I calculated the density of states near the Fermi level, lattice parameter a and formation energy of 10 crystals of space group Pmn2_1 that contain germanium with LDA, using VASP 6.6.1, and collected the results in the table below. Note on the mean atomic mass: it is derived from the formula, not from the calculations.

| crystal | DOS within 0.2 eV of the Fermi level (states/eV per atom) | a (Å) | mean atomic mass (u) | formation energy (eV/atom) |
|---|---|---|---|---|
| CoRuSiGe | 0.62 | 2.97 | 65.18 | -0.4326 |
| CoIrSiGe | 0.60 | 3.21 | 87.97 | -0.4910 |
| NiPdSiGe | 0.26 | 3.35 | 66.46 | -0.4841 |
| CoPtSiGe | 0.21 | 3.47 | 88.68 | -0.5631 |
| NiPtSiGe | 0.26 | 3.48 | 88.62 | -0.5294 |
| Pd2GeSn | 0.23 | 3.56 | 101.05 | -0.5384 |
| PtIrGe2 | 0.15 | 3.66 | 133.14 | -0.4670 |
| ZrNiGe2 | 0.41 | 3.87 | 73.79 | -0.5333 |
| BaZrGe2 | 0.61 | 3.88 | 93.45 | -0.6136 |
| La2SiGe | 0.87 | 3.99 | 94.63 | -0.8048 |

Crystals with a higher formation energy mostly have a smaller lattice parameter a. Against this tendency, the lattice parameter a of PtIrGe2 (3.66 Å) is larger than that of CoPtSiGe (3.47 Å), although PtIrGe2 has a higher formation energy (-0.4670 eV/atom against -0.5631 eV/atom).

I split the table into the 3 crystals that contain cobalt and the others. The mean lattice parameter a is 3.22 Å for the first group and 3.68 Å for the second. The lattice parameter a is largest for La2SiGe, at 3.99 Å, and smallest for CoRuSiGe, at 2.97 Å.